**A table of mean nearest-neighbour distance and Young's modulus for crystals of four elements**

Here are 16 crystals of four elements, each with its mean nearest-neighbour distance and Young's modulus as calculated with SevenNet-0 in SevenNet.

| crystal | mean nearest-neighbour distance (Å) | Young's modulus (GPa) |
|---|---|---|
| GaIn5As5P (Cm) | 2.5634 | 52.2 |
| LaNbInC (P6_3mc) | 2.5268 | 83.5 |
| K2NbSbO6 (Fm-3m) | 2.1881 | 249.3 |
| ZnAl4CuO8 (F-43m) | 1.9382 | 193.8 |
| TaNbWP3 (Amm2) | 2.4945 | 181.8 |
| Mg6TeSeS4 (P3m1) | 2.5087 | 43.3 |
| TiRu2GeO8 (Immm) | 1.9430 | 185.8 |
| Zr2HfMoO8 (P-4m2) | 2.1103 | 133.5 |
| GeSn3TeS7 (R3m) | 2.5449 | 42.4 |
| YSc2Ga2N5 (Immm) | 2.1950 | 253.0 |
| NiPdSiGe (P4mm) | 2.4865 | 53.9 |
| LaGa2BiO6 (P-3m1) | 2.0403 | 108.5 |
| AlInBiAs (Pm) | 2.6174 | 34.2 |
| Li2Fe2AsP (P4mm) | 2.3922 | 72.3 |
| ZrAl2PbO6 (P4/mmm) | 2.0027 | 250.4 |
| AlIn2As2P (I-4m2) | 2.5399 | 66.6 |

Crystals with a higher Young's modulus tend to have a smaller mean nearest-neighbour distance. The tendency does not hold for YSc2Ga2N5 and TiRu2GeO8. With 253.0 GPa, YSc2Ga2N5 has a higher Young's modulus than TiRu2GeO8 (185.8 GPa), while its mean nearest-neighbour distance, 2.1950 Å, is larger than that of TiRu2GeO8 (1.9430 Å). In the table, 6 crystals contain oxygen. Their mean Young's modulus is 186.9 GPa, compared with 88.3 GPa for the rest.